What follows is a table of band gap, mean nearest-neighbour distance, lattice parameter c and lattice parameter b for 9 crystals of space group P2/c, computed with PBEsol in SIESTA 5.4.2.

| crystal | band gap (eV) | mean nearest-neighbour distance (Å) | c (Å) | b (Å) |
|---|---|---|---|---|
| TiSiO4 | 2.47 | 1.8173 | 5.1355 | 5.18 |
| Co2CuPtO4 | 0.00 | 1.8956 | 4.8431 | 5.58 |
| TiWO4 | 0.00 | 1.9306 | 4.8453 | 5.60 |
| ZrTiO4 | 2.73 | 1.9492 | 5.7680 | 5.50 |
| NbInO4 | 3.05 | 1.9614 | 5.1506 | 5.81 |
| WMoO4 | 0.00 | 1.9868 | 4.7204 | 5.68 |
| HfWO4 | 0.00 | 2.0108 | 5.0102 | 5.71 |
| ZrSnO4 | 3.11 | 2.0676 | 6.0683 | 5.69 |
| MgWS4 | 0.00 | 2.3244 | 5.9638 | 7.18 |

The band gap and the lattice parameter c mostly move together in this table, with a larger band gap usually meaning a larger lattice parameter c. The tendency does not hold for TiSiO4 and MgWS4. Although TiSiO4 has a larger band gap (2.47 eV against 0.00 eV), its lattice parameter c (5.1355 Å) is smaller than that of MgWS4 (5.9638 Å). ZrSnO4 has the largest lattice parameter c in the table, at 6.0683 Å. The smallest lattice parameter c belongs to WMoO4, at 4.7204 Å.